For 7 crystals that contain lanthanum the calculated maximum zone-centre phonon frequency without LO shift, minimum optical phonon frequency and volume per atom are given below. The calculations used MACE-MPA-0+D3(BJ) and were run in MACE 0.3.16.

```
crystal     structure  max. phonon at Γ, no LO shift (cm⁻¹)  min. optical phonon at Γ (cm⁻¹)  volume per atom (Å³)
LaAlSi2O7          C2                                960.84                            93.18                11.603
SrLaTaZnO6      F-43m                                853.84                          -235.86                12.896
KLaSn2O6        Fm-3m                                812.07                          -234.09                13.445
LaZrNO2          Imma                                752.65                           -43.35                14.145
Ba2LaRuO6         P-1                                720.50                            41.31                15.825
La3Sc2N5         C2/m                                492.88                          -174.96                15.243
La2O3           P-3m1                                418.94                            94.97                16.102
```

Broadly, a larger volume per atom comes with a lower maximum zone-centre phonon frequency without LO shift in this table, although the pattern is not strict. Ba2LaRuO6 and La3Sc2N5 go against this tendency. Ba2LaRuO6 has the larger volume per atom (15.825 Å³ against 15.243 Å³), yet its maximum zone-centre phonon frequency without LO shift is higher (720.50 cm⁻¹ against 492.88 cm⁻¹). La2O3 has the largest volume per atom here, at 16.102 Å³, and LaAlSi2O7 the smallest, at 11.603 Å³.

The phonon frequencies in the table follow the usual convention, with imaginary frequencies written as negative numbers. If one is present, this form of the structure is not stable.